For this comparison I took 11 crystals of space group Fm-3m that contain oxygen and calculated their band gap and effective electron mass with PBEsol, using FLEUR.

| crystal | band gap (eV) | electron mass (mₑ) |
|---|---|---|
| LuTaGe2O6 | 1.2 | 0.3 |
| Mg2HfTiO6 | 1.2 | 0.3 |
| LiRePb2O6 | 1.2 | 0.7 |
| KLaTi2O6 | 1.8 | 0.5 |
| BaSrTi2O6 | 1.8 | 0.6 |
| Ba2ZrTiO6 | 2.4 | 0.6 |
| Ba2TaBiO6 | 2.5 | 0.7 |
| BaSrZr2O6 | 3.2 | 0.5 |
| Ba2CaTeO6 | 3.3 | 0.5 |
| Ba2SrSO6 | 3.6 | 0.5 |
| BaSrHf2O6 | 3.6 | 0.5 |

The band gap increases step by step as one element moves down its group: BaSrTi2O6 1.8 eV, BaSrZr2O6 3.2 eV, BaSrHf2O6 3.6 eV. Here the band gap and the effective electron mass appear to go their own ways.